# Films with (010) faces: minimum direct gap, ionisation energy and electron affinity

Please find below the minimum direct gap, ionisation energy and electron affinity of 10 films with (010) faces, which I calculated with HSE06 in VASP 6.6.1. All structures had first been relaxed with PBEsol, and the calculations were made on those.

| crystal | crystal structure | film | minimum direct gap (eV) | ionisation energy (eV) | electron affinity (eV) |
|---|---|---|---|---|---|
| ScInN2(010) | C2/m | 8.1 Å | 0.63 | 4.65 | 4.1 |
| SiGe(010) | Imm2 | 6.5 Å, H-capped | 1.81 | 4.99 | 3.5 |
| Sn2TeS(010) | Cm | 4.3 Å | 1.84 | 5.10 | 3.5 |
| Al3InBi3As(010) | Cm | 4.4 Å | 1.99 | 5.12 | 3.3 |
| TaVO5(010) | P2_1/m | 9.3 Å | 2.59 | 7.38 | 4.8 |
| ScAlN2(010) | Pmmn | 4.4 Å | 2.79 | 4.49 | 1.7 |
| AgBiO2(010) | C2/m | 7.1 Å | 2.82 | 5.60 | 2.8 |
| V2O5(010) | Pmmn | 11.5 Å | 3.06 | 7.63 | 5.0 |
| Mg5ZnO6(010) | Cmmm | 12.7 Å | 4.92 | 5.53 | 1.6 |
| TiO2(010) | Pbca | 4.6 Å | 5.11 | 9.19 | 4.1 |

There is a general tendency for the minimum direct gap to be larger where the ionisation energy is higher. For Sn2TeS(010) and ScAlN2(010) the tendency is reversed. The ionisation energy is 5.10 eV for Sn2TeS(010) and 4.49 eV for ScAlN2(010), while the minimum direct gap is 1.84 eV and 2.79 eV, so that the minimum direct gap of Sn2TeS(010) is smaller despite its higher ionisation energy. The ionisation energy is 5.60 eV for AgBiO2(010) and 5.53 eV for Mg5ZnO6(010), practically the same. The minimum direct gap, by contrast, is 2.82 eV and 4.92 eV respectively.